## Calculated band gaps of crystals that contain boron

To get a feel for how such data can be read, we start from a table of 11 crystals that contain boron. Their band gaps were calculated with LDA in GPAW 26.7.0. It is important to know that the atomic positions and cell shapes came from an earlier relaxation with r2SCAN. The mean atomic mass is listed only for comparison, since it can be found from the formula without any calculation.

```
crystal,structure,mean atomic mass (u),band gap (eV)
AlPd6BBi,P-6,98,0.000
AlBSb2,R3m,70,0.000
HfB2,P6/mmm,67,0.000
GaB2As3,P3m1,53,0.154
In3BN4,P-43m,51,0.000
GaB2N3,P3m1,22,2.653
AlBN2,P-4m2,16,2.562
AlB2N3,P3m1,15,3.022
CaB6,Pm-3m,15,0.000
B4PN3,Pm,15,1.090
MgB2H8,P4_2nm,5,5.075
```

In most cases, the crystal with the larger band gap of a pair is also the one whose mean atomic mass is lower, so one property tends to fall as the other rises. We should not expect the rule to hold for every pair. For GaB2As3 and CaB6, the band gap values are 0.154 eV and 0.000 eV, so GaB2As3 has the larger one, but the mean atomic mass values are 53 u and 15 u, and the mean atomic mass of GaB2As3 is higher. Keep in mind that LDA tends to give band gaps that are smaller than those found in measurements.